Below are ionisation energy, electron affinity and minimum direct gap for 10 films with (11-20) faces. They come from calculations with HSE06+D3(BJ), carried out in VASP 6.6.1. These calculations start from structures relaxed earlier with PBE.

```json
[
  {"crystal": "LiCl(11-20)", "crystal structure": "wurtzite", "film": "7.9 Å", "ionisation energy (eV)": 8.61, "electron affinity (eV)": 1.5, "minimum direct gap (eV)": 7.15},
  {"crystal": "GaInSb2(11-20)", "crystal structure": "P3m1", "film": "9.1 Å", "ionisation energy (eV)": 5.12, "electron affinity (eV)": 3.7, "minimum direct gap (eV)": 1.54},
  {"crystal": "ZnCd2S3(11-20)", "crystal structure": "P3m1", "film": "6.1 Å", "ionisation energy (eV)": 6.60, "electron affinity (eV)": 3.7, "minimum direct gap (eV)": 2.94},
  {"crystal": "Al2GaAsP2(11-20)", "crystal structure": "P3m1", "film": "5.9 Å", "ionisation energy (eV)": 5.92, "electron affinity (eV)": 4.8, "minimum direct gap (eV)": 1.15},
  {"crystal": "RbKH2(11-20)", "crystal structure": "R-3m", "film": "8.3 Å", "ionisation energy (eV)": 4.02, "electron affinity (eV)": 0.9, "minimum direct gap (eV)": 3.14},
  {"crystal": "GaInAs2(11-20)", "crystal structure": "P3m1", "film": "8.4 Å", "ionisation energy (eV)": 5.50, "electron affinity (eV)": 3.7, "minimum direct gap (eV)": 1.75},
  {"crystal": "InN(11-20)", "crystal structure": "wurtzite", "film": "7.1 Å", "ionisation energy (eV)": 5.98, "electron affinity (eV)": 4.7, "minimum direct gap (eV)": 1.33},
  {"crystal": "GaAgSbCl(11-20)", "crystal structure": "R3m", "film": "4.4 Å", "ionisation energy (eV)": 5.97, "electron affinity (eV)": 3.1, "minimum direct gap (eV)": 2.89},
  {"crystal": "MgZnO2(11-20)", "crystal structure": "P3m1", "film": "6.6 Å", "ionisation energy (eV)": 6.95, "electron affinity (eV)": 3.1, "minimum direct gap (eV)": 3.82},
  {"crystal": "Al4AsP3(11-20)", "crystal structure": "R3m", "film": "7.9 Å", "ionisation energy (eV)": 6.11, "electron affinity (eV)": 4.1, "minimum direct gap (eV)": 2.29}
]
```

The largest minimum direct gap in the table belongs to LiCl(11-20) (7.15 eV), the smallest to Al2GaAsP2(11-20) (1.15 eV). Broadly, a larger minimum direct gap comes with a smaller electron affinity in this table, although the pattern is not strict. The tendency does not hold for Al4AsP3(11-20) and GaInSb2(11-20). Although Al4AsP3(11-20) has the larger minimum direct gap, 2.29 eV compared with 1.54 eV, its electron affinity of 4.1 eV is larger than the 3.7 eV of GaInSb2(11-20).